## Films with (10-10) faces and their surface energy and mean nearest-neighbour distance

Each row of the table is one of 12 films with (10-10) faces. The columns give the surface energy and mean nearest-neighbour distance from r2SCAN calculations. The unnamed code was used for all of them.

```
crystal,crystal structure,film,surface energy (J/m²),mean nearest-neighbour distance (Å)
MgGa3Ni4(10-10),R-3m,3.6 Å,1.620,2.36
CdO(10-10),wurtzite,9.4 Å,0.896,2.13
AcN(10-10),wurtzite,3.7 Å,0.746,2.41
Ti2CN(10-10),R-3m,3.5 Å,2.907,1.98
Ta2NbC3(10-10),P-3m1,5.5 Å,3.378,2.04
ZrHfC2(10-10),R-3m,3.8 Å,2.899,2.16
KBiS2(10-10),R-3m,6.0 Å,0.756,2.71
MgZnSe2(10-10),R-3m,6.6 Å,0.478,2.41
GaAs(10-10),wurtzite,17.5 Å,0.621,2.43
GaIn5N6(10-10),P31m,10.4 Å,1.562,2.05
WMoN2(10-10),P-3m1,4.9 Å,1.837,2.08
Mo2C(10-10),P-31m,18.0 Å,3.163,2.08
```

Crystals with a higher surface energy mostly have a smaller mean nearest-neighbour distance. This is a tendency, not a strict rule. One exception is ZrHfC2(10-10) against GaIn5N6(10-10). ZrHfC2(10-10) has the higher surface energy (2.899 J/m² against 1.562 J/m²). Yet its mean nearest-neighbour distance is larger: 2.16 Å against 2.05 Å. KBiS2(10-10) has the largest mean nearest-neighbour distance here, 2.71 Å. Ti2CN(10-10) has the smallest, 1.98 Å.